Computed minimum direct gaps for crystals of three elements

Using SIESTA 5.4.2 at the PBE level, the minimum direct gaps were worked out for 17 crystals of three elements, as the table shows. The calculations started from structures that had already been relaxed with PBEsol. The column of mean atomic masses derived from the formulas, not from the calculations.

```
crystal    structure  mean atomic mass (u)  minimum direct gap (eV)
Al5C3N        P6_3mc                  20.5                      1.5
Ga3AlN4         P3m1                  36.5                      2.5
Li8ZrO6          R-3                  16.2                      5.2
ScAlO3          P3m1                  24.0                      3.6
SnC5N8           I-4                  20.8                      1.3
HfTiO4          Pmmm                  48.4                      1.9
YTlS2           R-3m                  89.4                      2.4
Zr2HfO6         Immm                  50.8                      3.6
Na2Ge2Se5       Cmcm                  65.1                      1.7
Cu5AuI6         P3m1                 106.3                      1.3
NaVO3           C2/c                  24.4                      3.3
In2Si2O7        C2/m                  36.2                      2.9
InAlN2          Cmmm                  42.5                      1.9
LaClO         P4/nmm                  63.5                      4.1
TiSi6C7          R3m                  21.5                      1.4
RbLiS         P4/nmm                  41.5                      3.1
AlBiO3           R3m                  56.8                      3.0
```

Across these crystals, the mean atomic mass and the minimum direct gap appeared to vary independently. Among the 8 crystals that contain oxygen, the minimum direct gap averaged 3.5 eV, against 1.9 eV among the rest.